### Calculated density and volume per atom across elemental crystals

We calculated the density and volume per atom of 6 elemental crystals. The method was BEEF-vdW, and the program was VASP. The results fill the table below.

```
crystal        density (g/cm³)  volume per atom (Å³)
Ge (diamond)              4.95                  24.4
C (P6_3/mmc)              3.50                   5.7
Os (hcp)                 22.07                  14.3
Ru (hcp)                 12.07                  13.9
Pt (fcc)                 20.34                  15.9
Sn (I4_1/amd)             6.72                  29.4
```

At the top for volume per atom stands Sn, with 29.4 Å³. At the bottom stands C, with 5.7 Å³. The density and the volume per atom show no clear link in this table. Density follows from two numbers. One is the mean atomic mass, in u. The other is the volume per atom, in Å³. Divide the first by the second and multiply by 1.6605 to get g/cm³.